**Calculated effective hole mass, formation energy and density of crystals that contain cadmium**

The table below lists the calculated effective hole mass, formation energy and density of 12 crystals that contain cadmium. All values were obtained with PBEsol in VASP.

| crystal | hole mass (mₑ) | formation energy (eV/atom) | density (g/cm³) |
|---|---|---|---|
| Ca8MgCdSe10 (P3m1) | 0.35 | -1.65 | 3.448 |
| CdSnO3 (R3c) | 2.08 | -1.50 | 7.421 |
| CdGeO3 (R-3c) | 1.91 | -1.46 | 7.440 |
| Mg5Cd3S8 (P222) | 0.53 | -1.12 | 3.182 |
| CdPbTe2O6 (Pm) | 0.67 | -1.08 | 6.929 |
| Mg4Cd3Se3S4 (R3m) | 0.44 | -1.00 | 3.799 |
| Na2CdS2 (Ibam) | 0.62 | -0.88 | 3.184 |
| MgCdTeSe (I2_12_12_1) | 0.30 | -0.73 | 4.700 |
| Cd6TeSe2S3 (Cm) | 0.21 | -0.54 | 5.342 |
| Al4CdAs4S (R3m) | 0.28 | -0.49 | 3.951 |
| MgZn2CdTe4 (P3m1) | 0.25 | -0.48 | 5.240 |
| ZnCdTeSe (Pmm2) | 0.14 | -0.47 | 5.697 |

The effective hole mass ranges from 0.14 mₑ for ZnCdTeSe to 2.08 mₑ for CdSnO3. The formation energy and the effective hole mass tend to move in opposite directions: a higher formation energy usually comes with a smaller effective hole mass. An exception is found in CdPbTe2O6 and Ca8MgCdSe10. The formation energy is -1.08 eV/atom for CdPbTe2O6 and -1.65 eV/atom for Ca8MgCdSe10, so CdPbTe2O6 has the higher formation energy, while its effective hole mass, 0.67 mₑ, is larger than that of Ca8MgCdSe10, 0.35 mₑ. The mean effective hole mass is 0.35 mₑ for the crystals outside the group of 3 that contain oxygen, and 1.55 mₑ within that group.